The following table gives lattice parameter c, mean nearest-neighbour distance and minimum direct gap for 9 crystals of space group Imm2, as calculated by Quantum ESPRESSO at the PBE+D3(BJ) level. The mean atomic mass is not a calculated result. It follows from the chemical formula.

```
crystal    c (Å)  mean nearest-neighbour distance (Å)  mean atomic mass (u)  minimum direct gap (eV)
AgNO2      5.091                                 1.50                    38                      1.8
LiSe2ClO2  5.806                                 1.84                    39                      0.9
AlB3P2N2   5.007                                 1.70                    19                      1.7
InB3P2N2   5.523                                 1.71                    30                      0.7
In2Se3     5.730                                 2.58                    93                      0.2
AlB7P8     5.760                                 1.88                    22                      0.8
GaB3P2N2   5.097                                 1.70                    24                      1.7
LiS2ClO2   5.590                                 1.76                    23                      2.2
Ga4PN3     6.123                                 1.97                    44                      0.3
```

Lattice parameter c: maximum 6.123 Å for Ga4PN3, minimum 5.007 Å for AlB3P2N2. The data show a general tendency for lattice parameter c to increase as mean nearest-neighbour distance increases.

One exception: mean nearest-neighbour distance is 2.58 Å for In2Se3 and 1.84 Å for LiSe2ClO2, while lattice parameter c is 5.730 Å for In2Se3 and 5.806 Å for LiSe2ClO2, so the lattice parameter c of In2Se3 is smaller despite its larger mean nearest-neighbour distance. The series AlB3P2N2 5.007 Å, GaB3P2N2 5.097 Å, InB3P2N2 5.523 Å differs in a single element, taken from successive rows of one group. Lattice parameter c increases throughout. Crystals that contain nitrogen (5 entries) have a mean lattice parameter c of 5.368 Å, the others one of 5.721 Å.